Table of energy above the bulk and mean nearest-neighbour distance, calculated with MACE-MPA-0+D3(BJ) in MACE, covering 12 sheets that contain silicon.

| crystal | form | energy above the bulk (J/m²) | mean nearest-neighbour distance (Å) |
|---|---|---|---|
| Al2Si4O11 | single layer | 0.229 | 1.641 |
| SiS2 | single layer | 0.233 | 2.138 |
| SiSn3S8 | single layer | 0.357 | 2.437 |
| ScSiSe3 | 4 layers | 0.361 | 2.366 |
| YSiTe3 | 2 layers | 0.404 | 2.600 |
| CrSiTe3 | 2 layers | 0.423 | 2.525 |
| Cr2SiGeTe6 | 2 layers | 0.466 | 2.556 |
| PtSiTeSe2S | single layer | 0.477 | 2.427 |
| SiP | single layer | 0.491 | 2.257 |
| SiGeP2 | 2 layers | 0.540 | 2.297 |
| Hg2SiO4 | 2 layers | 0.699 | 1.761 |
| Hg6Si2O7 | 2 layers | 1.165 | 1.851 |

Of all entries, YSiTe3 shows the largest mean nearest-neighbour distance (2.600 Å) and Al2Si4O11 the smallest (1.641 Å). The energy above the bulk does not follow the mean nearest-neighbour distance in any obvious way across these crystals.